# Band gaps in crystals that contain lead

Calculations with TPSS in VASP give the band gaps of the 10 crystals that contain lead shown in the table. Before these calculations, the structures were relaxed with PBE. Unlike the other quantities, the mean atomic mass is taken from the formula rather than calculated.

| crystal | structure | band gap (eV) | mean atomic mass (u) |
|---|---|---|---|
| CaZrSi2Pb2 | Imm2 | 0.000 | 100.31 |
| CsPbICl2 | Pmmm | 2.855 | 107.58 |
| GeSn2Pb2 | R3m | 0.000 | 144.89 |
| SnPb2S3 | P2_1/m | 0.269 | 104.88 |
| Pb2TeSe | R-3m | 0.692 | 155.24 |
| TaPbS2 | P6_3/mmc | 0.000 | 113.07 |
| TiSnPb2O6 | Fm-3m | 2.564 | 67.70 |
| TiCrPb2O6 | P4/mmm | 0.000 | 61.03 |
| CaZr2PbO6 | Pmm2 | 3.357 | 52.57 |
| CsPbIBr2 | Pmmm | 2.602 | 125.36 |

No consistent connection between mean atomic mass and band gap appears in the table.